Using LDA in Quantum ESPRESSO 7.5, we computed the formation energy, volume per atom and lattice parameter c of 12 crystals of space group P31m. The table summarizes these results.

| crystal | formation energy (eV/atom) | volume per atom (Å³) | c (Å) |
|---|---|---|---|
| B6AsP2N3 | -0.296 | 8.82 | 4.8779 |
| ScIn5N6 | -0.503 | 14.81 | 5.6061 |
| Hf3Ti2SiC6 | -0.376 | 12.74 | 4.4822 |
| AlIn3B2N6 | -0.401 | 10.80 | 5.2254 |
| Hf3TiSi2C6 | -0.180 | 12.69 | 4.7662 |
| Ga6AsP2N3 | -0.269 | 15.43 | 5.8491 |
| Sc2AlIn3N6 | -1.009 | 13.70 | 5.3733 |
| Al6AsP2N3 | -0.762 | 14.92 | 5.7797 |
| Al2GaIn3N6 | -0.712 | 12.70 | 5.4177 |
| TiWN | -1.169 | 11.63 | 4.7274 |
| Al5GaN6 | -1.567 | 10.40 | 4.9926 |
| GaIn5N6 | -0.304 | 14.27 | 5.5672 |

Among these crystals, the formation energy is highest for Hf3TiSi2C6 (-0.180 eV/atom). It is lowest for Al5GaN6 (-1.567 eV/atom). The formation energy and the volume per atom show no clear relation in this table. Moving one element down its group gives B6AsP2N3 -0.296 eV/atom, Al6AsP2N3 -0.762 eV/atom, Ga6AsP2N3 -0.269 eV/atom. The formation energy is not monotonic along this series.